Crystals of space group C2 that contain oxygen compared by band gaps

Below are calculated values of band gaps for 6 crystals of space group C2 that contain oxygen. The calculations used SCAN in VASP. The crystal structures had been relaxed with PBE before these calculations. The column of mean atomic mass comes from the formula, not from the calculations.

```
crystal	band gap (eV)	mean atomic mass (u)
Si2GeSnO8	3.8	31.29
Ge3Se2O4	1.4	48.87
Sn3Se2O4	1.1	64.23
Si3Se2O4	3.0	34.02
Au2SbAsO8	2.2	59.88
ScAlN2O8	4.4	19.00
```

In this table, the band gap tends to be smaller where the mean atomic mass is higher. Au2SbAsO8 and Ge3Se2O4 do not fit the tendency. The mean atomic mass is 59.88 u for Au2SbAsO8 and 48.87 u for Ge3Se2O4. The band gap is 2.2 eV for Au2SbAsO8 and 1.4 eV for Ge3Se2O4, so the band gap of Au2SbAsO8 is larger. ScAlN2O8 has the largest band gap in the table, at 4.4 eV. Sn3Se2O4 has the smallest, at 1.1 eV.